Crystals that contain tin: effective electron mass, volume per atom and density

Calculations with revPBE in VASP 6.6.1 give the effective electron mass, volume per atom and density of the 6 crystals that contain tin listed in the table below. One column stands apart: the mean atomic mass is fixed by the formula and is not a result of the calculations.

```
crystal    structure  mean atomic mass (u)  electron mass (mₑ)  volume per atom (Å³)  density (g/cm³)
Si3SnC4         Amm2                 31.38                 0.3                12.025            4.333
SnSiO4            C2                 35.13                 0.7                18.845            3.096
SiGeSn2O8         P1                 38.84                 0.6                19.388            3.327
SiGeSn2O8        P-1                 38.84                 0.2                10.824            5.959
Zn5SnS6         P3m1                 53.16                 1.0                22.564            3.913
Sr2HfSnO6      Fm-3m                 56.84                 0.3                14.276            6.612
```

The largest effective electron mass in the table belongs to Zn5SnS6 (1.0 mₑ), the smallest to SiGeSn2O8 (P-1) (0.2 mₑ). On the whole, the effective electron mass is larger where the volume per atom is larger. This is a tendency, not a strict law. Compare SiGeSn2O8 (P1) with SnSiO4. The volume per atom is 19.388 Å³ for SiGeSn2O8 (P1) and 18.845 Å³ for SnSiO4, so that of SiGeSn2O8 (P1) is larger. Even so, the effective electron mass of SiGeSn2O8 (P1), 0.6 mₑ, is smaller than that of SnSiO4, 0.7 mₑ.